**Density, volume per atom, Debye temperature and elastic constant C12 of crystals that contain lanthanum: calculated values**

For 6 crystals that contain lanthanum, the density, volume per atom, Debye temperature and elastic constant C12 were calculated with CP2K 2026.2 at the rev-vdW-DF2 level. The results are given in the table.

```
crystal             density (g/cm³)  volume per atom (Å³)  elastic Debye temperature (K)  C12 (GPa)
LaIn3 (Cu3Au type)             7.34                 27.35                         217.08       35.1
LaZn (CsCl type)               6.38                 26.60                         224.41       37.3
LaPb3 (Cu3Au type)            10.07                 31.34                         143.04       38.8
LaSn3 (Cu3Au type)             7.09                 28.98                         196.15       42.5
LaH2 (fluorite)                5.21                 14.96                         344.48       56.9
LaPd3 (Cu3Au type)            10.09                 18.85                         275.31       88.9
```

Ranking the crystals by the volume per atom yields precisely the opposite order to ranking them by the Debye temperature. The Debye temperature ranges from 143.04 K for LaPb3 to 344.48 K for LaH2.